**Values of band gap, surface energy and work function in films with (11-20) faces**

We computed the band gap, surface energy and work function of 16 films with (11-20) faces at the PBE level in VASP, and the table gathers the values.

```
crystal          crystal structure    film  band gap (eV)  surface energy (J/m²)  work function (eV)
TaVN2(11-20)                 P-6m2   7.2 Å            0.0                  2.906                4.26
Sc4GaIn(11-20)               P-6m2   7.4 Å            0.0                  1.157                3.80
WMoN2(11-20)                  P3m1   8.8 Å            0.0                  1.188                4.17
MnSb(11-20)              NiAs type   8.2 Å            0.0                  0.899                4.32
HfTi3CN3(11-20)                R3m   7.7 Å            0.0                  2.782                3.19
WN2(11-20)                P6_3/mmc   5.9 Å            0.0                  3.241                3.93
Si3PbC4(11-20)                P3m1   4.9 Å            0.0                  1.634                4.68
MgAl(11-20)                   R-3m   9.1 Å            0.0                  0.730                3.51
HfGa(11-20)                WC type   7.8 Å            0.0                  1.334                3.18
TaC(11-20)                  P6_3mc   6.9 Å            0.0                  2.156                4.32
ZrTi3N4(11-20)                R-3m   4.6 Å            0.0                  2.664                3.11
SrPtAs(11-20)             P6_3/mmc   6.5 Å            0.0                  0.919                3.61
Hf3N2(11-20)                   R3m   9.6 Å            0.0                  2.221                3.50
MoSiC2(11-20)                  R3m   6.2 Å            0.0                  1.835                4.56
Hg(11-20)                   P6/mmm  14.0 Å            0.0                  0.104                4.11
In2SbP(11-20)                 R-3m   8.0 Å            0.0                  0.435                4.09
```

Looking at the surface energy, the largest value belongs to WN2(11-20) (3.241 J/m²) and the smallest to Hg(11-20) (0.104 J/m²). In this table, the surface energy shows no clear dependence on the work function. The 6 crystals that contain nitrogen have a mean surface energy of 2.500 J/m², compared with 1.120 J/m² for the rest. TaVN2(11-20) (4.26 eV) and MnSb(11-20) (4.32 eV) match closely in work function. Their surface energy, however, is 2.906 J/m² and 0.899 J/m², respectively.